Calculated surface energy, mean nearest-neighbour distance, minimum direct gap and electron affinity for films that contain lead

For 8 films that contain lead, we calculated the surface energy, mean nearest-neighbour distance, minimum direct gap and electron affinity with r2SCAN+rVV10 in the unnamed code, and the results are gathered in the table below.

```
crystal	crystal structure	film	surface energy (J/m²)	mean nearest-neighbour distance (Å)	minimum direct gap (eV)	electron affinity (eV)
Si3PbC4(11-20)	P3m1	6.5 Å	1.43	1.80	0.573	4.02
Sn3PbO8(010)	Cmmm	10.4 Å	1.38	2.03	0.712	6.84
PbO2(010)	Pbcn	8.9 Å	1.25	2.11	0.681	7.06
K2Ge2Pb2O7(10-10)	P-3	15.0 Å	0.79	1.96	2.887	2.17
Ti3Pb2O8(110)	C2/m	10.6 Å	0.76	1.94	2.900	3.00
PbSe(110)	rock salt	13.2 Å	0.50	2.88	1.161	3.61
SnPb2Te2Se(10-10)	P-3m1	7.8 Å	0.45	2.94	0.910	4.14
Pb5Te3Se2(11-20)	R-3m	8.9 Å	0.42	2.96	1.267	3.71
```

For the minimum direct gap, the two extremes are Ti3Pb2O8(110), at 2.900 eV, and Si3PbC4(11-20), at 0.573 eV. Crystals with a larger minimum direct gap mostly have a smaller electron affinity, although this is a tendency rather than a strict rule. An exception appears with Sn3PbO8(010) and Si3PbC4(11-20). The electron affinity of Sn3PbO8(010) is larger (6.84 eV, against 4.02 eV for Si3PbC4(11-20)), even though Sn3PbO8(010) has the larger minimum direct gap (0.712 eV, against 0.573 eV). If we separate out the 4 crystals that contain oxygen, their minimum direct gap averages 1.795 eV. For the rest, the average is 0.978 eV.